**Point defects in crystals that contain vanadium compared by maximum atomic spin moment and density of states near the Fermi level**

The table below lists the maximum atomic spin moment and density of states near the Fermi level of 8 point defects in crystals that contain vanadium, calculated with LDA in CP2K. Relaxation of the crystal structures had been carried out with PBE+D3(BJ) beforehand.

```
crystal    crystal structure                                                                 defect  max. spin moment of an atom (μB)  DOS within 0.4 eV of the Fermi level (states/eV per atom)
ScVTe2Se2              P-6m2                                             Sb-doped, cell of 24 atoms                             0.000                                                      0.742
VPBr                  P6_3mc                                             Se-doped, cell of 24 atoms                             0.352                                                      0.693
VSe2               CdI2 type  V vacancy, +1.5% biaxial strain in the (0001) plane, cell of 23 atoms                             0.426                                                      0.678
VSeS                    P3m1                                                               8.33% Br                             0.792                                                      0.614
VMoSe2S2                P3m1                                              P-doped, cell of 24 atoms                             0.788                                                      0.465
VBiC2                   P3m1                                                                 25% Zr                             0.000                                                      0.395
VMoTe2S2                P3m1                                            V vacancy, cell of 23 atoms                             0.000                                                      0.345
VMoS4                  P-6m2                                     Mo-on-V antisite, cell of 24 atoms                             0.133                                                      0.326
```

There is no evident trend linking density of states near the Fermi level to maximum atomic spin moment in the data below. The highest density of states near the Fermi level in the table belongs to Sb-doped ScVTe2Se2 (0.742 states/eV per atom), the lowest to the Mo-on-V antisite in VMoS4 (0.326 states/eV per atom).